I calculated the maximum atomic spin moments of 11 crystals of space group Cmce that contain oxygen with r2SCAN, using VASP 6.6.1, and collected the results in the following table. For the geometry, structures that had previously been relaxed with PBE+U were used. The column with the mean atomic mass was added from the formulas and was not an output of the calculations.

```
crystal   max. spin moment of an atom (μB)  mean atomic mass (u)
K2CrO3                                1.75                    30
Rb2CrO3                               1.75                    45
Cs2CrO3                               1.75                    61
KSrNiO3                               1.77                    39
CsCoO2                                2.73                    56
Rb2MnO3                               2.83                    46
KSrMnO3                               3.63                    38
KBaMnO3                               3.63                    47
FePbCO4                               3.65                    48
VMn2O6                                3.71                    29
RbBaFeO3                              3.84                    54
```

For the 3 crystals that contain chromium, the mean maximum atomic spin moment came to 1.75 μB, compared with 3.22 μB for all the others. Across the table, the maximum atomic spin moment did not follow the mean atomic mass in any clear way.